**Density, elastic constant C33, volume per atom and longitudinal speed of sound across crystals of three elements**

The table below lists density, elastic constant C33, volume per atom and longitudinal speed of sound for 12 crystals of three elements. All values were calculated with MACE-MPA-0 in MACE.

| crystal | structure | density (g/cm³) | C33 (GPa) | volume per atom (Å³) | longitudinal speed of sound (km/s) |
|---|---|---|---|---|---|
| LaGaGe | P-6m2 | 6.638 | 119 | 23.5 | 4.33 |
| La2Ga8Co | P4/mmm | 6.696 | 117 | 20.2 | 4.33 |
| LuPdGe | P6_3mc | 10.226 | 127 | 19.2 | 4.01 |
| Li2CeP2 | P4/nmm | 4.187 | 92 | 17.1 | 4.64 |
| Ti7NbC4 | R3m | 4.902 | 274 | 13.4 | 6.73 |
| InCo4Ge3 | R3 | 8.851 | 215 | 13.3 | 4.99 |
| W2GeC | P6_3/mmc | 14.449 | 323 | 13.0 | 4.82 |
| Cr2AlSi | P6_3/mmc | 5.315 | 270 | 12.4 | 5.93 |
| CoNi2Pd | P3m1 | 9.583 | 325 | 12.2 | 5.62 |
| Co3Ni2Ru | P3m1 | 9.489 | 373 | 11.5 | 5.96 |
| ScAlN2 | P4/mmm | 4.053 | 360 | 10.2 | 10.28 |
| MgWN2 | P6_3/mmc | 9.769 | 260 | 10.0 | 5.29 |

Crystals with a higher elastic constant C33 mostly have a higher longitudinal speed of sound as well. It is a tendency, not a strict rule. LuPdGe and Li2CeP2 go against this. LuPdGe has the higher elastic constant C33, 127 GPa against 92 GPa. Yet its longitudinal speed of sound is lower, 4.01 km/s against 4.64 km/s. Co3Ni2Ru has the highest elastic constant C33 in the table, at 373 GPa. Li2CeP2 has the lowest, at 92 GPa.